The following table contains calculated values of minimum optical phonon frequency and transverse speed of sound for 8 crystals of two elements. The calculations were carried out in UPET with PET-MAD-S 1.6+D3(BJ).

| crystal | structure | min. optical phonon at Γ (cm⁻¹) | transverse speed of sound (km/s) |
|---|---|---|---|
| CdTe | wurtzite | 28 | 1.5 |
| InSb | wurtzite | 33 | 1.9 |
| MgTe | wurtzite | 40 | 1.8 |
| Sn3N4 | P31c | 66 | 2.8 |
| GaP | wurtzite | 81 | 3.5 |
| InN | wurtzite | 87 | 2.8 |
| GaN | wurtzite | 142 | 4.2 |
| AlN | wurtzite | 249 | 6.2 |

The lowest transverse speed of sound in this set, 1.5 km/s, belongs to CdTe, and the highest transverse speed of sound, 6.2 km/s, belongs to AlN. A higher transverse speed of sound mostly goes with a higher minimum optical phonon frequency in this table, but not in every case.

An exception to this tendency is formed by InSb and MgTe. The transverse speed of sound of InSb is higher (1.9 km/s against 1.8 km/s), yet its minimum optical phonon frequency (33 cm⁻¹) is lower than that of MgTe (40 cm⁻¹). For the 4 crystals that contain nitrogen, the transverse speed of sound averages 4.0 km/s. The remaining crystals average 2.2 km/s. The series AlN 6.2 km/s, GaN 4.2 km/s, InN 2.8 km/s shows what happens when one element is moved down its group of the periodic table: the transverse speed of sound decreases at every step.